### Crystals that contain gallium: densities of states near the Fermi level

The values in this table are densities of states near the Fermi level for 9 crystals that contain gallium, calculated in GPAW at the PBEsol+D3 level. The atomic positions and cell shapes were taken from a prior PBEsol relaxation. The average atomic mass is just a consequence of the composition, so it is not an output of the calculations.

| crystal | structure | DOS within 0.2 eV of the Fermi level (states/eV per atom) | mean atomic mass (u) |
|---|---|---|---|
| Ga2SbAs | R3m | 0.02 | 84.03 |
| Ga3SbAsP | P3m1 | 0.03 | 72.80 |
| Al2Ga2AsN3 | Pm | 0.05 | 38.79 |
| Ga2InBi3 | P3m1 | 0.11 | 146.87 |
| GaAgSeO | Pm | 0.18 | 68.14 |
| AlGaCu6 | Pmm2 | 0.32 | 59.75 |
| GaCuO2 | R3m | 0.35 | 41.32 |
| GaAuTeSe | P4mm | 0.36 | 118.32 |
| GaAgTeSe | Pm | 0.38 | 96.04 |

I could not see any consistent connection between the mean atomic masses and the densities of states near the Fermi level in this set.